This brief covers 8 crystals of space group P-4m2. For each, it gives formation energy and band gap. The values come from r2SCAN calculations run in GPAW 26.7.0.

```
crystal      formation energy (eV/atom)  band gap (eV)
Mg3Zn3Se4S2                      -1.197          2.566
Zn6Te5S                          -0.615          1.656
In3AuAs2Se2                      -0.383          0.000
ZnGeAs2                          -0.212          0.000
Hf3TiMo8                         -0.128          0.000
Hf2TiVMo8                         0.001          0.000
Ba3Zr3In2C2                       0.027          0.000
ZrSiGe2                           0.232          0.000
```

The formation energy spans from -1.197 eV/atom for Mg3Zn3Se4S2 to 0.232 eV/atom for ZrSiGe2. Sorting by formation energy roughly reverses the order by band gap. The crystals with a higher formation energy mostly show a smaller band gap. Split the table by whether the crystals contain zinc. The 3 that do average -0.675 eV/atom in formation energy. The rest average -0.050 eV/atom.